### Density and mean nearest-neighbour distance of crystals of space group Cmmm

SevenNet calculations with SevenNet-l3i5 provided the density and mean nearest-neighbour distance of the 10 crystals of space group Cmmm in the table. The mean atomic mass is determined by the formula and requires no calculation.

| crystal | mean atomic mass (u) | density (g/cm³) | mean nearest-neighbour distance (Å) |
|---|---|---|---|
| CeAu4Si2 | 140.60 | 12.297 | 2.5729 |
| ZrHf3O8 | 62.89 | 9.476 | 2.1991 |
| ZrHf3Se8 | 104.87 | 7.476 | 2.8119 |
| Zr2HfTiO8 | 44.73 | 5.940 | 2.0396 |
| Mn2AlB2 | 31.70 | 5.787 | 2.0088 |
| MgCdSn2Se4 | 86.25 | 5.737 | 2.8864 |
| HfTi2VO8 | 37.76 | 5.658 | 1.9809 |
| Ti3CrC2N2 | 30.95 | 5.348 | 2.1033 |
| VCrO4 | 27.82 | 4.519 | 1.9093 |
| Mg3ZnF8 | 24.19 | 3.483 | 2.0179 |

Crystals with a larger mean nearest-neighbour distance generally have a higher mean atomic mass as well. Contrary to this tendency, the mean atomic mass of MgCdSn2Se4 (86.25 u) is lower than that of CeAu4Si2 (140.60 u), even though the mean nearest-neighbour distance of MgCdSn2Se4 (2.8864 Å) is larger than that of CeAu4Si2 (2.5729 Å). The largest and smallest values of the mean nearest-neighbour distance are those of MgCdSn2Se4 (2.8864 Å) and VCrO4 (1.9093 Å).